Crystals that contain gallium: mean nearest-neighbour distance and maximum zone-centre phonon frequency without LO shift

Calculations with r2SCAN+rVV10 in VASP 6.6.1 provide the mean nearest-neighbour distance and maximum zone-centre phonon frequency without LO shift of the 10 crystals that contain gallium shown in the table below.

\begin{tabular}{lrrr}
\hline
crystal & structure & mean nearest-neighbour distance (Å) & max. phonon at Γ, no LO shift (cm⁻¹) \\
\hline
GaInTe2 & R3m & 2.685 & 248.9 \\
GaInS2 & R3m & 2.430 & 330.9 \\
GaP & P6\_3/mmc & 2.239 & 458.1 \\
GaInTeSe & P-6m2 & 2.636 & 281.9 \\
Ga2TeSe & P-3m1 & 2.497 & 297.3 \\
GaInTe2 & P6\_3mc & 2.685 & 250.4 \\
GaN & P-6m2 & 1.850 & 737.2 \\
GaInTeSe & P-3m1 & 2.625 & 257.5 \\
GaS & R-3m & 2.331 & 368.7 \\
GaAs & zinc blende & 2.446 & 268.6 \\
\hline
\end{tabular}

Crystals with a higher maximum zone-centre phonon frequency without LO shift tend, on the whole, to have a smaller mean nearest-neighbour distance. GaInTeSe (P-6m2) departs from this tendency. Its maximum zone-centre phonon frequency without LO shift is higher than that of GaInTeSe (P-3m1) (281.9 cm⁻¹ against 257.5 cm⁻¹), yet its mean nearest-neighbour distance is larger (2.636 Å against 2.625 Å).